Each row gives one of 7 crystals that contain lithium. The columns hold the band gap, elastic constant C33 and elastic constant C12, as calculated with PBEsol in GPAW.

```
crystal,band gap (eV),C33 (GPa),C12 (GPa)
LiC (I4_1/acd),3.2,78.70,48.0
Li2ZnSiS4 (I-4),3.2,61.31,31.4
Li2MgPb (P6_3/mmc),0.0,58.79,28.7
CsLiS (P6_3/mmc),2.3,51.00,15.3
LiSbTe2 (R-3m),0.7,50.43,19.9
RbLiS (P6_3/mmc),2.4,44.02,16.6
KLiS (P6_3/mmc),2.8,38.70,18.6
```

Crystals with a higher elastic constant C12 mostly have a higher elastic constant C33 as well. The tendency has exceptions. KLiS and CsLiS do not fit the tendency. The elastic constant C12 is 18.6 GPa for KLiS and 15.3 GPa for CsLiS. The elastic constant C33 is 38.70 GPa for KLiS and 51.00 GPa for CsLiS, so the elastic constant C33 of KLiS is lower.